All the values in the table below come from calculations, not measurements: PBE+rVV10L in VASP 6.6.1 was used to work out the density, formation energy, net spin moment per atom and volume per atom of 9 crystals of space group P4/mmm.

| crystal | density (g/cm³) | formation energy (eV/atom) | net moment per atom (μB) | volume per atom (Å³) |
|---|---|---|---|---|
| Ca2FeCuO4 | 4.541 | −1.96 | 0.41 | 12.045 |
| MnCo | 8.917 | −0.02 | 0.00 | 10.603 |
| Fe6NiPt | 9.983 | −0.01 | 2.17 | 12.243 |
| MnPd | 9.242 | −0.25 | 0.00 | 14.496 |
| Mn2FeCo | 8.307 | 0.04 | 1.76 | 11.227 |
| Mn2FeNi | 7.991 | 0.05 | 1.90 | 11.659 |
| Mn2FePt | 11.677 | −0.08 | 1.76 | 12.827 |
| Co6NiPt | 11.033 | −0.02 | 1.40 | 11.427 |
| MnPt | 14.401 | −0.45 | 0.00 | 14.415 |

- As a rule, crystals with a larger net spin moment per atom also have a higher formation energy, though there are exceptions.
- Compared with MnCo, Ca2FeCuO4 has the larger net spin moment per atom (0.41 μB against 0.00 μB), yet its formation energy of −1.96 eV/atom is lower than the −0.02 eV/atom of MnCo.
- Averaged over the 5 crystals that contain iron, the net spin moment per atom is 1.60 μB, compared with 0.35 μB for the remaining crystals.